### Outward shift of the neighbours, maximum shift of a host atom and defect formation energy across point defects in crystals that contain nitrogen

The values in this table are outward shift of the neighbours, maximum shift of a host atom and defect formation energy for 8 point defects in crystals that contain nitrogen, calculated in VASP at the r2SCAN level.

| crystal | crystal structure | defect | mean outward shift of neighbours (Å) | max. shift of a host atom (Å) | defect formation energy (eV) |
|---|---|---|---|---|---|
| TaWMo2N4 | P2/m | W-on-Mo antisite (site 1 of 2), cell of 32 atoms | -0.017 | 0.02 | 0.590 |
| W2MoN3 | Amm2 | Mo-on-W antisite (site 2 of 2), cell of 30 atoms | 0.032 | 0.04 | -0.616 |
| ZrHfNbN3 | I4mm | Nb vacancy, cell of 29 atoms | 0.057 | 0.11 | 0.009 |
| Al2PN | R3m | N vacancy, cell of 27 atoms | 0.082 | 0.48 | 4.021 |
| Ti5CN4 | C2/m | Ti vacancy (next to 1 C and 5 N), cell of 29 atoms | 0.082 | 0.12 | 3.874 |
| Hf2TiCN2 | P3m1 | Hf vacancy (next to 6 N), cell of 23 atoms | 0.116 | 0.12 | 2.982 |
| Zn4Si3GeN8 | P1 | Zn vacancy (site 1 of 4), cell of 31 atoms | 0.125 | 0.20 | 5.201 |
| AlGaPN | P3m1 | P-on-N antisite, cell of 36 atoms | 0.279 | 0.33 | -0.011 |

- Of all the entries, the N vacancy in Al2PN comes out with the largest maximum shift of a host atom (0.48 Å) and the W-on-Mo antisite in TaWMo2N4 with the smallest (0.02 Å).
- Crystals with a larger outward shift of the neighbours tend to have a larger maximum shift of a host atom as well, though this is a tendency rather than a strict rule.
- The Zn vacancy in Zn4Si3GeN8 and the N vacancy in Al2PN are a case where the trend breaks. Although the Zn vacancy in Zn4Si3GeN8 has the larger outward shift of the neighbours, at 0.125 Å versus 0.082 Å, its maximum shift of a host atom is smaller, at 0.20 Å versus 0.48 Å.

The defect energies are for neutral defects, with atoms exchanged with the pure elements.